The volume per atom and density in this table come from PBE calculations in VASP and cover 8 crystals of space group Pm-3n. The mean atomic mass column comes from the chemical formula alone.

| crystal | mean atomic mass (u) | volume per atom (Å³) | density (g/cm³) |
|---|---|---|---|
| CdSe | 96 | 37.0 | 4.29 |
| GaAs3 | 74 | 19.7 | 6.20 |
| ReCl3 | 73 | 18.4 | 6.62 |
| CsBe3S3 | 37 | 17.2 | 3.53 |
| V3Si | 45 | 13.0 | 5.78 |
| Co | 59 | 10.6 | 9.24 |
| RuB3 | 33 | 8.2 | 6.74 |
| BeH3 | 3 | 4.4 | 1.13 |

Between mean atomic mass and density there is no clear pattern in this table. Of all entries, Co has the highest density, at 9.24 g/cm³, and BeH3 has the lowest, at 1.13 g/cm³.